Crystals that contain strontium: Debye temperature and Poisson's ratio

This table holds calculated Debye temperature and Poisson's ratio for 9 crystals that contain strontium. The method was PET-OMat-S, and the program was UPET 0.3.1.

```
crystal       structure  elastic Debye temperature (K)  Poisson's ratio
Sr2CrFeSe6        Fm-3m                             99           0.4601
Sr4Ca2Li3Pt3         P1                            170           0.2508
SrEu3O4           Pm-3m                            376           0.2283
SrCaO2           P4/mmm                            508           0.2242
BaSr2Fe3O9        P-3m1                            544           0.2260
SrHfSb2            R-3m                            207           0.2827
SrZnGaPt            R3m                            198           0.3421
Sr2MnTeO6          C2/m                            408           0.3242
SrGaAg2            R-3m                            187           0.3239
```

In most cases, where the Debye temperature is higher, the Poisson's ratio is lower. Not all pairs follow the trend. Sr2MnTeO6 has a higher Debye temperature than Sr4Ca2Li3Pt3 (408 K vs. 170 K). Its Poisson's ratio is higher, though: 0.3242 vs. 0.2508. The Debye temperature spans from 99 K for Sr2CrFeSe6 to 544 K for BaSr2Fe3O9. Among the 4 crystals that contain oxygen, the mean Debye temperature is 459 K. Among the others it is 172 K.